**Calculated work function, surface energy and density of states near the Fermi level of films with (11-20) faces**

Listed here are the work function, surface energy and density of states near the Fermi level of 15 films with (11-20) faces. Each value was computed with PBEsol in VASP.

```json
[
  {"crystal": "ZrTiN2(11-20)", "crystal structure": "R-3m", "film": "7.8 Å", "work function (eV)": 2.82, "surface energy (J/m²)": 2.88, "DOS within 0.2 eV of the Fermi level (states/eV per atom)": 0.45},
  {"crystal": "ZrHfCO(11-20)", "crystal structure": "R3m", "film": "8.1 Å", "work function (eV)": 3.35, "surface energy (J/m²)": 2.87, "DOS within 0.2 eV of the Fermi level (states/eV per atom)": 0.52},
  {"crystal": "ScBC(11-20)", "crystal structure": "P6_3/mmc", "film": "4.4 Å", "work function (eV)": 3.42, "surface energy (J/m²)": 2.49, "DOS within 0.2 eV of the Fermi level (states/eV per atom)": 0.48},
  {"crystal": "TiAl(11-20)", "crystal structure": "WC type", "film": "10.0 Å", "work function (eV)": 3.52, "surface energy (J/m²)": 1.65, "DOS within 0.2 eV of the Fermi level (states/eV per atom)": 0.84},
  {"crystal": "ZrHfC2(11-20)", "crystal structure": "P-6m2", "film": "6.7 Å", "work function (eV)": 3.66, "surface energy (J/m²)": 3.39, "DOS within 0.2 eV of the Fermi level (states/eV per atom)": 0.60},
  {"crystal": "WN(11-20)", "crystal structure": "wurtzite", "film": "4.3 Å", "work function (eV)": 3.75, "surface energy (J/m²)": 1.75, "DOS within 0.2 eV of the Fermi level (states/eV per atom)": 0.30},
  {"crystal": "ScTaC2(11-20)", "crystal structure": "R-3m", "film": "4.8 Å", "work function (eV)": 3.94, "surface energy (J/m²)": 3.61, "DOS within 0.2 eV of the Fermi level (states/eV per atom)": 0.48},
  {"crystal": "ScB2(11-20)", "crystal structure": "P6/mmm", "film": "4.7 Å", "work function (eV)": 4.04, "surface energy (J/m²)": 3.33, "DOS within 0.2 eV of the Fermi level (states/eV per atom)": 0.67},
  {"crystal": "InCuAgSn(11-20)", "crystal structure": "P3m1", "film": "4.3 Å", "work function (eV)": 4.30, "surface energy (J/m²)": 0.81, "DOS within 0.2 eV of the Fermi level (states/eV per atom)": 0.72},
  {"crystal": "Ta2AsP(11-20)", "crystal structure": "P-6m2", "film": "8.3 Å", "work function (eV)": 4.34, "surface energy (J/m²)": 2.54, "DOS within 0.2 eV of the Fermi level (states/eV per atom)": 0.47},
  {"crystal": "CoCu(11-20)", "crystal structure": "R-3m", "film": "4.9 Å", "work function (eV)": 4.52, "surface energy (J/m²)": 2.31, "DOS within 0.2 eV of the Fermi level (states/eV per atom)": 1.03},
  {"crystal": "InBSbN(11-20)", "crystal structure": "R3m", "film": "5.4 Å", "work function (eV)": 4.53, "surface energy (J/m²)": 0.66, "DOS within 0.2 eV of the Fermi level (states/eV per atom)": 0.31},
  {"crystal": "PdTeSe(11-20)", "crystal structure": "P3m1", "film": "9.7 Å", "work function (eV)": 4.63, "surface energy (J/m²)": 0.77, "DOS within 0.2 eV of the Fermi level (states/eV per atom)": 0.32},
  {"crystal": "MnCoSn(11-20)", "crystal structure": "P6_3/mmc", "film": "4.3 Å", "work function (eV)": 4.64, "surface energy (J/m²)": 1.34, "DOS within 0.2 eV of the Fermi level (states/eV per atom)": 0.88},
  {"crystal": "InAgSe2(11-20)", "crystal structure": "R-3m", "film": "5.9 Å", "work function (eV)": 4.81, "surface energy (J/m²)": 0.62, "DOS within 0.2 eV of the Fermi level (states/eV per atom)": 0.46}
]
```

The work function is largest for InAgSe2(11-20) (4.81 eV) and smallest for ZrTiN2(11-20) (2.82 eV). A higher surface energy goes with a smaller work function in most cases here.

An exception is ScTaC2(11-20). It has a higher surface energy than ZrHfCO(11-20) (3.61 J/m² and 2.87 J/m²), yet a larger work function (3.94 eV and 3.35 eV). Of these crystals, 3 contain zirconium. Their mean work function is 3.28 eV, against 4.20 eV for the others.